Let's look at 9 crystals that contain sulfur. We use GPAW with r2SCAN+D3(BJ) to calculate their effective hole mass, effective electron mass and band gap, and the table sums them up. The geometry comes from another method: we relax each crystal structure with PBE before computing anything else.

<table>
<tr><th>crystal</th><th>hole mass (mₑ)</th><th>electron mass (mₑ)</th><th>band gap (eV)</th></tr>
<tr><td>Na6SbPS8 (P-4)</td><td>1.190</td><td>0.65</td><td>2.2</td></tr>
<tr><td>Zn2CdHgS4 (P3m1)</td><td>0.395</td><td>0.14</td><td>1.1</td></tr>
<tr><td>Na3SbS4 (P-42_1c)</td><td>1.051</td><td>0.91</td><td>2.3</td></tr>
<tr><td>Zn2BeTeS2 (Imm2)</td><td>0.479</td><td>0.24</td><td>1.8</td></tr>
<tr><td>CaZn2TeS2 (Imm2)</td><td>0.848</td><td>0.23</td><td>1.0</td></tr>
<tr><td>MgZn2TeS2 (Imm2)</td><td>0.613</td><td>0.19</td><td>1.6</td></tr>
<tr><td>BaMgS2 (R-3m)</td><td>0.497</td><td>0.45</td><td>2.3</td></tr>
<tr><td>Zn2CdTeS2 (Imm2)</td><td>0.552</td><td>0.14</td><td>1.0</td></tr>
<tr><td>CsCu3S2 (P-3m1)</td><td>0.748</td><td>0.47</td><td>1.9</td></tr>
</table>

When the band gap goes up, the effective electron mass mostly goes up with it. One exception shows up with Zn2CdHgS4 and CaZn2TeS2: Zn2CdHgS4 has the larger band gap (1.1 eV against 1.0 eV), and still its effective electron mass is smaller, 0.14 mₑ against 0.23 mₑ.